Listed here are 17 crystals that contain oxygen with their maximum atomic spin moment and formation energy. The values come from calculations with PBEsol, run in Quantum ESPRESSO. Mean atomic masses in the table come directly from the formulas, not from the calculations.

```
crystal              mean atomic mass (u)  max. spin moment of an atom (μB)  formation energy (eV/atom)
Sr2VCoO6 (P4/mmm)                    38.1                               1.6                       -2.41
TiVO4 (Pmc2_1)                       27.1                               0.7                       -2.75
Cd2FeAgO4 (P2/m)                     56.6                               3.3                       -0.79
TiMn2O4 (spinel)                     31.7                               4.0                       -2.08
BaSrNiWO6 (F-43m)                    56.3                               1.6                       -2.36
La2Ti3MnO10 (I-4m2)                  39.8                               3.9                       -3.11
ZrTi2PbO6 (I-42m)                    49.0                               0.3                       -2.61
YVO3 (Imma)                          37.6                               1.4                       -2.98
CoSnBi2O6 (R3)                       69.2                               2.4                       -1.20
HfTi2VO8 (Pm)                        37.8                               0.6                       -2.98
Sr3CoIrO6 (R-3c)                     55.5                               2.6                       -2.00
V2MnCrO7 (C2)                        29.2                               3.7                       -2.15
TiNi2O4 (spinel)                     32.7                               1.5                       -1.69
MgNi3O4 (Pm-3m)                      33.0                               1.3                       -1.20
Mn3Cd3O8 (C2/m)                      45.0                               3.1                       -1.44
Sr2VSbO6 (Fm-3m)                     44.4                               1.5                       -2.38
CuSO4 (Cmcm)                         26.6                               0.6                       -1.12
```

Across these crystals, maximum atomic spin moments and mean atomic masses vary without evident connection. In this set the maximum atomic spin moment is largest for TiMn2O4 (4.0 μB) and smallest for ZrTi2PbO6 (0.3 μB). Split by whether they contain manganese, the crystals give mean maximum atomic spin moments of 3.7 μB for the 4 that do and 1.5 μB for the others.